**Calculated band gaps of crystals of space group P6_3/mmc**

This table contains calculated band gaps for 6 crystals of space group P6_3/mmc. Method: G0W0@PBE. Program: ABINIT 10.8.3. The crystal structures were relaxed beforehand with PBE. Unlike the other quantities, the mean atomic mass requires no calculation beyond the formula.

| crystal | mean atomic mass (u) | band gap (eV) |
|---|---|---|
| LiBeBi | 75.0 | 1.21 |
| LiCuS | 34.2 | 1.30 |
| Na2S | 26.0 | 3.11 |
| AlN | 20.5 | 4.58 |
| C | 12.0 | 4.70 |
| MgO | 20.2 | 5.52 |

The table shows a tendency for the mean atomic mass to be lower in crystals whose band gap is larger. Against the trend, MgO, although its band gap (5.52 eV) is larger than that of C (4.70 eV), has a mean atomic mass of 20.2 u, which is higher than the 12.0 u of C. The largest band gap in the table belongs to MgO (5.52 eV), the smallest band gap to LiBeBi (1.21 eV).